Using PBEsol in GPAW 26.7.0, we calculated the ionisation energy, electron affinity, minimum direct gap and mean nearest-neighbour distance of 13 films with (001) faces that contain oxygen, and the results are listed below.

```
crystal	crystal structure	film	ionisation energy (eV)	electron affinity (eV)	minimum direct gap (eV)	mean nearest-neighbour distance (Å)
SiO2(001)	P4_12_12	8.7 Å	8.125	4.508	3.647	1.60
SiGeO4(001)	C2	6.3 Å	8.098	5.215	2.890	1.64
CaSeO4(001)	I4_1/a	11.6 Å	7.599	4.121	3.478	1.78
BiAsO4(001)	I4_1/a	11.6 Å	7.259	4.722	2.710	1.83
BiVO4(001)	I4_1/a	11.6 Å	7.176	5.093	2.090	1.82
TiO2(001)	C2/m	6.3 Å	6.925	4.370	2.816	1.86
ZrHfO4(001)	P2_1/c	5.4 Å	6.756	3.187	3.569	1.96
ZrO2(001)	rutile	6.5 Å	6.505	2.499	4.096	1.94
HfGeO4(001)	P2/c	4.9 Å	5.785	3.155	2.630	1.91
MgZr2O5(001)	Cmcm	10.4 Å	5.404	1.569	3.949	1.96
MgO(001)	rock salt	10.5 Å	5.274	1.593	3.681	2.10
Y2HfO5(001)	Cmcm	16.1 Å	4.405	1.216	3.316	2.09
Sr2PdO3(001)	Immm	12.7 Å	2.815	2.548	0.471	2.17
```

At the top end of the mean nearest-neighbour distance range sits Sr2PdO3(001) with 2.17 Å, and at the bottom end sits SiO2(001) with 1.60 Å. On the whole, mean nearest-neighbour distance and ionisation energy pull in opposite directions here: where the mean nearest-neighbour distance is larger, the ionisation energy is usually lower. Exceptions exist. Take ZrHfO4(001): its mean nearest-neighbour distance, 1.96 Å, is larger than that of HfGeO4(001), 1.91 Å. Yet its ionisation energy, 6.756 eV, is higher than that of HfGeO4(001), 5.785 eV.